This table covers 9 point defects in crystals that contain germanium. For each crystal it gives the distance to the site's neighbours and change in volume per atom. The values come from calculations with PBE, run in CP2K.

| crystal | crystal structure | defect | mean distance to neighbours (Å) | change in volume (%) |
|---|---|---|---|---|
| Ge7Sn | Amm2 | 3.57% As | 2.592 | 0.942 |
| SiGe3 | Cm | Ga-doped, cell of 24 atoms | 2.440 | 0.123 |
| Si2Ge3Sn5 | R3m | 20% Al | 2.584 | −4.844 |
| Ge | P6_3/mmc | 3.12% Al, +2.4% biaxial strain in the (0001) plane | 2.503 | 0.374 |
| Si2GeSn3N8 | Pm | 12.5% C | 2.069 | 1.524 |
| Si3Ge2 | R-3m | In-doped, cell of 30 atoms | 2.579 | 1.528 |
| Si3Ge2Sn2C3 | R3m | 12.5% In | 2.488 | 1.052 |
| SiGe7 | P3m1 | P-doped, cell of 32 atoms | 2.479 | 0.075 |
| Si3Ge4Sn | Cm | 25% C | 2.139 | −14.670 |

- Among these crystals, the distance to the site's neighbours is largest for Ge7Sn with 3.57% As (2.592 Å). It is smallest for Si2GeSn3N8 with 12.5% C (2.069 Å).
- In this table, the change in volume per atom and the distance to the site's neighbours show no clear relation.
- In change in volume per atom, Si2GeSn3N8 with 12.5% C and In-doped Si3Ge2 hardly differ (1.524 % and 1.528 %). In distance to the site's neighbours they differ clearly (2.069 Å and 2.579 Å).